We calculated the density and volume per atom of 17 crystals that contain lithium with PET-MAD-S 1.6+D3(BJ), using UPET. The results are summarized in the table. Unlike the other columns, the mean atomic mass is taken from the formula, not calculated.

\begin{tabular}{lrrrr}
\hline
crystal & structure & density (g/cm³) & volume per atom (Å³) & mean atomic mass (u) \\
\hline
NaLiCl2 & P4/mmm & 2.192 & 19.09 & 25.2 \\
LiHF2 & R-3m & 2.331 & 8.18 & 11.5 \\
LiF & rock salt & 2.748 & 7.84 & 13.0 \\
Li3As & Fm-3m & 2.898 & 13.71 & 23.9 \\
CaLiAlF6 & P-31m & 2.975 & 11.66 & 20.9 \\
LiAlF4 & R-3m & 3.251 & 9.36 & 18.3 \\
Li3Sb & Fm-3m & 3.544 & 16.70 & 35.6 \\
LiZnP & half-Heusler & 3.780 & 15.13 & 34.4 \\
LiBiCl4 & C2/m & 3.884 & 25.49 & 59.6 \\
Li3LaSeC & P3m1 & 4.510 & 15.39 & 41.8 \\
LiZnAs & half-Heusler & 4.884 & 16.69 & 49.1 \\
LiWAsO6 & Imma & 5.079 & 13.14 & 40.2 \\
Li2NbCo3O8 & R-3m & 5.158 & 9.46 & 29.4 \\
Li3BiTe3 & R3c & 5.238 & 27.74 & 87.5 \\
Li2CuSb & F-43m & 5.527 & 14.96 & 49.8 \\
NaLiTaNbO6 & R3 & 5.936 & 11.18 & 40.0 \\
Li2TaNbO6 & R3 & 6.157 & 10.35 & 38.4 \\
\hline
\end{tabular}

Crystals with a higher mean atomic mass tend to have a higher density as well. For LiBiCl4 and Li2TaNbO6, the relation is reversed. The mean atomic mass of LiBiCl4 is higher (59.6 u against 38.4 u), but its density is lower (3.884 g/cm³ against 6.157 g/cm³). The lower density of LiBiCl4 comes from the room its atoms occupy: 25.49 Å³ per atom, against 10.35 Å³ for Li2TaNbO6. This outweighs their greater mass, because density is mean atomic mass over volume per atom. On average, the density is 5.750 g/cm³ for the 3 crystals that contain niobium, and 3.774 g/cm³ for the rest.